Using GPAW with rSCAN, we computed the work function and density of states near the Fermi level of 6 sheets that contain sulfur. The table summarizes the results. Prior to these calculations, each structure was relaxed using PBE+D3(BJ).

```
crystal                          form  work function (eV)  DOS within 0.2 eV of the Fermi level (states/eV per atom)
TaS2              parallel, S over Ta               6.133                                                        0.7
NbMoS4                       2 layers               6.259                                                        0.5
NbWS4                        2 layers               6.154                                                        0.4
Nb2CS2                       3 layers               5.859                                                        0.3
VS2      turned 180°, S over a hollow               6.022                                                        0.2
Ta2PdS6                      2 layers               5.645                                                        0.1
```

Of all entries, NbMoS4 has the largest work function, at 6.259 eV, and Ta2PdS6 the smallest, at 5.645 eV. Crystals with a higher density of states near the Fermi level tend to have a larger work function as well. Despite a density of states near the Fermi level of 0.7 states/eV per atom, higher than the 0.5 states/eV per atom of NbMoS4, TaS2 has a work function of 6.133 eV, which is smaller than the 6.259 eV of NbMoS4.